Table of density and mean nearest-neighbour distance for crystals that contain dysprosium

Calculated density and mean nearest-neighbour distance of 14 crystals that contain dysprosium. Method MACE-MPA-0, program MACE 0.3.16. The mean atomic mass is not a calculated result. It follows from the formula.

```
crystal,structure,mean atomic mass (u),density (g/cm³),mean nearest-neighbour distance (Å)
DyAuGe,P6_3mc,144,11.3,2.77
DyZnTl,P6_3/mmc,144,10.5,2.90
DyZrHf2,Pmm2,153,10.4,3.18
DyBi,rock salt,186,9.7,3.17
DyNiSb,half-Heusler,114,8.8,2.76
Dy2TeO2,I4/mmm,97,8.4,2.48
DyGaO3,R3c,56,8.0,2.02
DyAlO3,R-3c,47,7.7,1.97
DyNbO4,P2/c,53,7.0,1.99
DyMn2Si2,I4/mmm,66,6.9,2.50
BaSrDySbO6,F-43m,61,6.7,2.22
LiDySe2,R-3m,82,5.8,2.86
DyH3O3,P6_3/m,31,5.7,1.18
LiDyS2,R-3m,58,4.7,2.73
```

The largest mean nearest-neighbour distance belongs to DyZrHf2 at 3.18 Å, the smallest mean nearest-neighbour distance to DyH3O3 at 1.18 Å. Crystals with a larger mean nearest-neighbour distance mostly have a higher mean atomic mass. For LiDySe2 the mean nearest-neighbour distance is larger than for DyNiSb (2.86 Å, 2.76 Å), but the mean atomic mass is lower (82 u, 114 u).